Table of films with (100) faces with computed density of states near the Fermi level, work function and surface energy

The table below lists density of states near the Fermi level, work function and surface energy for 15 films with (100) faces, all calculated with PBE in VASP.

```
crystal	crystal structure	film	DOS within 0.2 eV of the Fermi level (states/eV per atom)	work function (eV)	surface energy (J/m²)
CoWP(100)	Pnma	5.8 Å	1.169	4.932	2.811
Pt2SiGe(100)	Pmma	7.5 Å	0.289	4.921	0.608
Ni3Cu(100)	I4/mmm	3.5 Å	1.567	4.890	1.963
VCoNiSi6(100)	I4mm	3.6 Å	0.501	4.560	1.398
NiPdSiGe(100)	Pmn2_1	6.8 Å	0.383	4.474	1.289
InPd2Sb(100)	Pmma	10.5 Å	0.328	4.350	0.487
ZrSnTe(100)	P4/nmm	10.3 Å	0.450	4.302	0.834
LiNiP(100)	P4/nmm	3.7 Å	0.488	4.277	0.844
NbMoSi4(100)	Cmmm	6.9 Å	0.794	4.057	2.033
WMo(100)	Cmmm	7.9 Å	1.334	4.037	3.664
LaAl3Ag(100)	I4mm	10.9 Å	0.516	3.913	1.108
TiNbSi2(100)	Immm	3.6 Å	1.154	3.611	1.949
MgW(100)	Cmmm	8.4 Å	0.845	3.605	1.826
ZrHfCN(100)	Pmn2_1	6.4 Å	0.525	3.557	2.652
SrSi(100)	Cmcm	7.2 Å	0.766	3.337	0.907
```

Looking at the surface energy, WMo(100) sits at the top with 3.664 J/m², while InPd2Sb(100) is at the bottom with 0.487 J/m². The surface energy and the density of states near the Fermi level move in the same direction for most of these crystals, with a higher surface energy generally meaning a higher density of states near the Fermi level.

The tendency does not hold for VCoNiSi6(100) compared with SrSi(100). Although the surface energy of VCoNiSi6(100) is higher, at 1.398 J/m² against 0.907 J/m², its density of states near the Fermi level of 0.501 states/eV per atom is lower than the 0.766 states/eV per atom of SrSi(100). A further counterexample: ZrHfCN(100) has a higher surface energy than TiNbSi2(100), 2.652 J/m² compared with 1.949 J/m², and still its density of states near the Fermi level (0.525 states/eV per atom) is lower than that of TiNbSi2(100) (1.154 states/eV per atom). If we split the table, the 3 crystals that contain tungsten average 2.767 J/m² in surface energy, the remaining ones 1.339 J/m².